### Computed distance to the site's neighbours and change in volume per atom of zirconium-doped crystals that contain phosphorus

For 7 zirconium-doped crystals that contain phosphorus we compute the distance to the site's neighbours and change in volume per atom with PBEsol in VASP 6.6.1. The table gives the values.

| crystal | crystal structure | defect | mean distance to neighbours (Å) | change in volume (%) |
|---|---|---|---|---|
| ScP | rock salt | Zr-doped, cell of 32 atoms | 2.62 | -0.1 |
| TaNbP2 | C2 | Zr-doped, cell of 36 atoms | 2.57 | 0.9 |
| TaNb3P4 | Pmm2 | Zr-doped, −1.2% biaxial strain in the (010) plane, cell of 32 atoms | 2.56 | 0.6 |
| Nb2AsP | Pc | Zr-doped, cell of 32 atoms | 2.61 | 1.0 |
| TaNbAsP | Imm2 | Zr-doped, cell of 36 atoms | 2.61 | 0.8 |
| NbPO5 | P4/nmm | Zr-doped, cell of 28 atoms | 2.04 | 1.8 |
| Lu4Sb3P | Pm-3m | Zr-doped, cell of 32 atoms | 2.90 | -1.0 |

The distance to the site's neighbours and the change in volume per atom tend to run in opposite directions: where the distance to the site's neighbours is larger, the change in volume per atom is usually smaller. Zr-doped Nb2AsP departs from this tendency. Its distance to the site's neighbours is larger than that of Zr-doped TaNb3P4 (2.61 Å against 2.56 Å), but its change in volume per atom is larger (1.0 % against 0.6 %).